### Calculated distance to the site's neighbours and change in volume per atom of arsenic-doped crystals that contain germanium

For 10 arsenic-doped crystals that contain germanium, the distance to the site's neighbours and change in volume per atom listed here come from calculations with PET-OMAD-S, carried out in UPET.

<table>
<tr><th>crystal</th><th>crystal structure</th><th>defect</th><th>mean distance to neighbours (Å)</th><th>change in volume (%)</th></tr>
<tr><td>Ti8Si7Ge</td><td>C2/m</td><td>As-doped, cell of 32 atoms</td><td>2.798</td><td>1.404</td></tr>
<tr><td>W2MoSi4Ge2</td><td>C2</td><td>As-doped, cell of 27 atoms</td><td>2.681</td><td>0.837</td></tr>
<tr><td>Si4Ge3</td><td>Imm2</td><td>As-doped, cell of 28 atoms</td><td>2.439</td><td>0.571</td></tr>
<tr><td>Ge3C</td><td>P-3m1</td><td>As-doped, cell of 32 atoms</td><td>2.400</td><td>0.428</td></tr>
<tr><td>SiGe3</td><td>P-6m2</td><td>As-doped, cell of 32 atoms</td><td>2.474</td><td>0.263</td></tr>
<tr><td>Si2Ge</td><td>P3m1</td><td>As-doped, cell of 36 atoms</td><td>2.452</td><td>0.203</td></tr>
<tr><td>SiGe</td><td>Pmm2</td><td>As-doped, cell of 32 atoms</td><td>2.440</td><td>0.154</td></tr>
<tr><td>V6OsGe</td><td>Pm-3</td><td>As-doped, cell of 32 atoms</td><td>2.631</td><td>−0.132</td></tr>
<tr><td>LiAlGe</td><td>half-Heusler</td><td>As-doped, cell of 48 atoms</td><td>2.622</td><td>−0.140</td></tr>
<tr><td>Ge4Sn</td><td>R3m</td><td>As-doped, cell of 30 atoms</td><td>2.496</td><td>−0.992</td></tr>
</table>

Of all the crystals listed, As-doped Ti8Si7Ge has the largest distance to the site's neighbours, namely 2.798 Å, and As-doped Ge3C the smallest, namely 2.400 Å. The distance to the site's neighbours and the change in volume per atom show no clear connection in this table.